Computed net spin moment per atom and formation energy, crystals that contain manganese

Scope: 9 crystals that contain manganese. Quantities: net spin moment per atom and formation energy. Method: PBE+U, run in VASP. Unlike the other columns, the mean atomic mass is fixed by the formula alone.

| crystal | mean atomic mass (u) | net moment per atom (μB) | formation energy (eV/atom) |
|---|---|---|---|
| Ca2MnF6 (Cmce) | 27.68 | 0.000 | −3.65 |
| Rb4Mn3CdF12 (Cmmm) | 42.35 | 0.250 | −2.95 |
| MnBiF6 (Cmme) | 47.24 | 0.000 | −2.64 |
| Nb2MnCd2O8 (C2/c) | 45.66 | 0.000 | −2.40 |
| CsMnAuF6 (Imma) | 55.42 | 0.412 | −2.32 |
| Li6Mn2O7 (C2/m) | 17.57 | 0.000 | −2.12 |
| Cs4Rb2Mn2O7 (P2_1/c) | 61.63 | 0.400 | −1.70 |
| Mn2ZnCo2O8 (C2) | 32.39 | 0.538 | −1.55 |
| GdMn3Pb2 (P6/mmm) | 122.74 | 0.753 | 0.26 |

Crystals with a larger net spin moment per atom mostly have a higher formation energy as well. Rb4Mn3CdF12 departs from the tendency relative to Li6Mn2O7: a larger net spin moment per atom (0.250 μB against 0.000 μB) with a lower formation energy (−2.95 eV/atom against −2.12 eV/atom).